### Selected crystals that contain selenium and their calculated effective hole mass and band gap

This table gives calculated values of the effective hole mass and band gap for 9 crystals that contain selenium. The calculations used GLLB-SC and were carried out in GPAW. The atomic positions and cell shapes were taken from earlier relaxations carried out with PBE. The column for mean atomic mass is derived from the composition of each crystal rather than from the calculations.

| crystal | structure | mean atomic mass (u) | hole mass (mₑ) | band gap (eV) |
|---|---|---|---|---|
| Cs2TeSe2 | Cmc2_1 | 110 | 2.302 | 1.78 |
| NbTl6AsSe8 | P-43m | 127 | 1.198 | 1.73 |
| Ag6BiSbSe6 | R3 | 104 | 0.499 | 1.52 |
| MgZn2CdSe2S2 | Cmm2 | 61 | 0.457 | 2.73 |
| ZnIn2Se4 | I-42m | 87 | 0.330 | 1.76 |
| Ge2Sn2Te3Se | Cm | 106 | 0.260 | 0.52 |
| Zn6Te4SeS | C222 | 84 | 0.230 | 1.68 |
| Pb2SeS | Fd-3m | 131 | 0.174 | 1.15 |
| MgSnPb4Se2S4 | Pm | 105 | 0.155 | 0.65 |

A larger effective hole mass is, for the most part, accompanied by a larger band gap. A counterexample is provided by NbTl6AsSe8 and MgZn2CdSe2S2. With an effective hole mass of 1.198 mₑ, NbTl6AsSe8 exceeds the 0.457 mₑ of MgZn2CdSe2S2 in this respect, yet its band gap is smaller: 1.73 eV, as opposed to 2.73 eV for MgZn2CdSe2S2. The effective hole mass ranges from 0.155 mₑ for MgSnPb4Se2S4 to 2.302 mₑ for Cs2TeSe2.